# Results for crystals of space group Pm-3n: density of states near the Fermi level and lattice parameter a

Calculations with LDA in SIESTA give the density of states near the Fermi level and lattice parameter a for each of the 11 crystals of space group Pm-3n in the table.

```
crystal  DOS within 0.2 eV of the Fermi level (states/eV per atom)  a (Å)
V3Ge                                                         1.558  4.674
AlMo3                                                        0.420  4.903
AlW3                                                         0.408  4.928
Ta3Pt                                                        1.152  5.095
Ta3Al                                                        1.294  5.100
Ta3Au                                                        1.349  5.136
MgNb3                                                        1.508  5.196
Nb3Sn                                                        1.496  5.238
Zr3Au                                                        1.039  5.407
Zr3Hg                                                        0.706  5.464
Zr3Tl                                                        0.955  5.544
```

In this table, the lattice parameter a and the density of states near the Fermi level show no clear relation to each other.